**Band gaps in crystals of space group Pm, calculated values**

For 10 crystals of space group Pm, the table gives the band gaps as calculated with r2SCAN using VASP 6.6.1. Relaxation of the crystal structures was done first, with PBE. Mean atomic masses come from the chemical formulas, not from the calculations. Such calculations leave open whether all of these crystals can be made. Several are known only on paper.

```
crystal      band gap (eV)  mean atomic mass (u)
Al3BN4                 4.7                 18.47
Al2InBN4               2.6                 29.45
SiGe3Sn2N8             1.6                 42.53
Y3Al3InSbN8            1.7                 43.52
ZnSnO2                 1.0                 54.02
Zr2Ni2Si3Ge            0.0                 57.09
Ni4SiGe3               0.0                 60.09
Pd3IrSi4               0.0                 77.98
TaVSe5                 0.4                 89.54
Ta6AsCN4               0.0                102.39
```

Averaged over the 3 crystals that contain aluminium, the band gap is 3.0 eV, against 0.4 eV for the rest. Where the band gap is larger, the mean atomic mass is usually lower. TaVSe5 has a larger band gap than Zr2Ni2Si3Ge (0.4 eV against 0.0 eV). Its mean atomic mass, at 89.54 u, is nevertheless higher than the 57.09 u of Zr2Ni2Si3Ge.